Using VASP 6.6.1 and PBEsol, the minimum direct gap, maximum zone-centre phonon frequency without LO shift, static permittivity and lattice parameter c were calculated for 6 crystals of the NiAs type. The results are tabulated below.

```
crystal,minimum direct gap (eV),"max. phonon at Γ, no LO shift (cm⁻¹)",static relative permittivity,c (Å)
GaN,1.713,594.75,52.7,5.0438
MgS,3.526,412.36,13.4,6.1251
MgSe,2.365,369.58,15.3,6.3905
MgTe,1.950,306.11,18.9,6.8122
ZnS,1.751,292.85,80.2,5.8186
BaS,2.273,230.78,15.5,7.6833
```

The static permittivities range from 13.4 for MgS to 80.2 for ZnS. Crystals with a larger minimum direct gap tend to have a lower static permittivity, although the trend is not without exceptions. The trend does not hold for ZnS and GaN. Although the minimum direct gap of ZnS is larger (1.751 eV compared with 1.713 eV), its static permittivity of 80.2 is higher than the 52.7 of GaN. The static permittivity rises monotonically along MgS 13.4, MgSe 15.3, MgTe 18.9, in which only one element changes down the group. For the 3 entries that contain magnesium, the static permittivity averages 15.9. The corresponding mean for the other entries is 49.5.